The bulk modulus, elastic constant C44 and elastic constant C33 of 11 crystals of four elements, calculated at the SevenNet-l3i5+D3(BJ) level with SevenNet 0.13.0, are listed in the table.

```
crystal,bulk modulus (GPa),C44 (GPa),C33 (GPa)
Na2Sr2CS (P-6),46.00,28.8,69
Be3Cd3Se5S (P3m1),58.13,5.4,144
MgCdSn2O6 (R3),139.37,47.6,182
HfZn2PbO6 (R3),153.33,50.7,197
MgTi2NiO6 (R3),172.32,69.8,239
ScBe2N2Cl (P-6m2),174.67,47.5,470
TaAlPb2O6 (P4/mmm),179.17,98.9,279
Mg2TiSiO6 (R3),187.52,81.6,284
RbNaTa2O6 (P4/mmm),192.00,68.6,433
ScAl2InO6 (P-3m1),195.24,121.7,306
Al2GaInO6 (R3),199.99,89.0,322
```

In most cases, the bulk modulus is higher where the elastic constant C33 is higher. One counterexample is found in ScBe2N2Cl, whose elastic constant C33 is higher than that of ScAl2InO6 (470 GPa against 306 GPa) while its bulk modulus is lower (174.67 GPa against 195.24 GPa). With 470 GPa, the elastic constant C33 of ScBe2N2Cl is the highest in the set. The lowest elastic constant C33, 69 GPa, is calculated for Na2Sr2CS.